# Table: volume per atom, elastic constant C12 and minimum optical phonon frequency for crystals that contain chlorine

For 13 crystals that contain chlorine I calculated the volume per atom, elastic constant C12 and minimum optical phonon frequency with PET-OMAD-S, using UPET, and the following table sets out the results.

| crystal | volume per atom (Å³) | C12 (GPa) | min. optical phonon at Γ (cm⁻¹) |
|---|---|---|---|
| Cs2AuPCl6 (P4/mmm) | 26.550 | 30.1 | -145.59 |
| Cs2ScTlCl6 (P4/mmm) | 32.219 | 6.8 | -139.19 |
| SrNiCl6 (R-3m) | 22.981 | 10.7 | -40.27 |
| Na2CuCl3 (P-3m1) | 19.465 | 62.4 | -25.59 |
| YH2Cl (P6/mmm) | 16.285 | 21.8 | 27.46 |
| Ag4BN2Cl (P4/mmm) | 15.407 | 63.1 | 27.93 |
| Cs2InAgCl6 (Fm-3m) | 27.963 | 22.7 | 37.65 |
| BeCl2 (P3_121) | 20.552 | 12.3 | 51.02 |
| Ba2SbCl (R-3m) | 38.596 | 21.5 | 71.01 |
| Al2PCl (R-3m) | 18.805 | 49.4 | 83.99 |
| LiPdClO6 (P312) | 10.470 | 110.3 | 111.08 |
| AlCl3 (R-3c) | 20.019 | 8.3 | 116.81 |
| Sc3C2Cl (P-3m1) | 14.532 | 54.9 | 124.89 |

At one end of the range in elastic constant C12 stands LiPdClO6 with 110.3 GPa, at the other Cs2ScTlCl6 with 6.8 GPa. As a rough rule, the higher the elastic constant C12, the smaller the volume per atom, with some exceptions. I would point to Cs2InAgCl6 and AlCl3 as a case that goes against this. Although Cs2InAgCl6 has the higher elastic constant C12 (22.7 GPa, compared with 8.3 GPa), its volume per atom (27.963 Å³) is larger than that of AlCl3 (20.019 Å³). Cs2AuPCl6 and YH2Cl break the tendency too. I get a higher elastic constant C12 for Cs2AuPCl6 (30.1 GPa, compared with 21.8 GPa for YH2Cl), but the volume per atom of Cs2AuPCl6 is larger, at 26.550 Å³ compared with 16.285 Å³. YH2Cl and Ba2SbCl have nearly the same elastic constant C12 (21.8 GPa and 21.5 GPa), but their volume per atom differs clearly: 16.285 Å³ against 38.596 Å³.

In this table I list imaginary phonon frequencies as negative numbers. A negative entry therefore tells us that the structure is not stable in this form.